# Calculated mean nearest-neighbour distance and surface energy of films with (010) faces that contain antimony

Below are 10 films with (010) faces that contain antimony with their mean nearest-neighbour distance and surface energy. We computed them with PET-OMAD-S, using UPET.

\begin{tabular}{lrrrr}
\hline
crystal & crystal structure & film & mean nearest-neighbour distance (Å) & surface energy (J/m²) \\
\hline
Bi2Sb2Te5Se(010) & Cm & 4.3 Å & 2.7652 & 0.268 \\
Al2InSb3(010) & Imm2 & 13.5 Å & 2.6791 & 0.589 \\
Al6Sb3AsP2(010) & Cm & 6.2 Å & 2.4367 & 0.702 \\
SrLiSb(010) & Pnma & 4.7 Å & 2.8894 & 0.653 \\
Ga3Sb2As(010) & Imm2 & 12.9 Å & 2.5168 & 0.506 \\
Ga3InSbAs3(010) & Cm & 10.4 Å & 2.4926 & 0.518 \\
BiSb3Te5Se(010) & Cm & 8.5 Å & 2.7752 & 0.348 \\
Al6SbAs3P2(010) & Cm & 18.1 Å & 2.4112 & 0.895 \\
GaInSbAs(010) & Pmm2 & 15.4 Å & 2.5996 & 0.480 \\
Li2TaSbN4(010) & C2/m & 4.6 Å & 2.0372 & 2.185 \\
\hline
\end{tabular}

The surface energy and the mean nearest-neighbour distance mostly run against each other: a higher surface energy usually means a smaller mean nearest-neighbour distance. SrLiSb(010) and GaInSbAs(010) break the trend. With 0.653 J/m², the surface energy of SrLiSb(010) is higher than the 0.480 J/m² of GaInSbAs(010). The mean nearest-neighbour distance of SrLiSb(010) is larger, though: 2.8894 Å against 2.5996 Å. Al2InSb3(010) and Ga3Sb2As(010) break the trend too. The surface energy is 0.589 J/m² for Al2InSb3(010) and 0.506 J/m² for Ga3Sb2As(010), so it is higher for Al2InSb3(010). The mean nearest-neighbour distance is 2.6791 Å for Al2InSb3(010) and 2.5168 Å for Ga3Sb2As(010), so Al2InSb3(010)'s mean nearest-neighbour distance is larger.